For 11 crystals with the fluorite structure, we calculated band gap and volume per atom with MS2 as implemented in VASP, and the results are collected below. The formula alone gives the mean atomic mass, so that column does not depend on the calculations.

```
crystal,band gap (eV),volume per atom (Å³),mean atomic mass (u)
SrCl2,5.99,28.6,52.8
TiO2,1.62,9.2,26.6
SnO2,0.53,10.8,50.2
PrO2,0.00,13.1,57.6
ScH2,0.00,9.0,15.7
LaH2,0.00,14.9,47.0
PbF2,4.43,16.7,81.7
SrF2,7.25,16.3,41.9
AuSn2,0.00,24.5,144.8
PtSn2,0.00,22.1,144.2
YH2,0.00,11.6,30.3
```

The largest volume per atom in the table belongs to SrCl2 (28.6 Å³), the smallest to ScH2 (9.0 Å³). As a rule, crystals with a larger volume per atom here also have a higher mean atomic mass, though not every pair follows it. The tendency does not hold for SrCl2 and PbF2. The volume per atom is 28.6 Å³ for SrCl2 and 16.7 Å³ for PbF2, while the mean atomic mass is 52.8 u and 81.7 u respectively, so the mean atomic mass of SrCl2 is lower. In the series ScH2 9.0 Å³, YH2 11.6 Å³, LaH2 14.9 Å³, only one element changes, moving down its group, and the volume per atom rises at every step.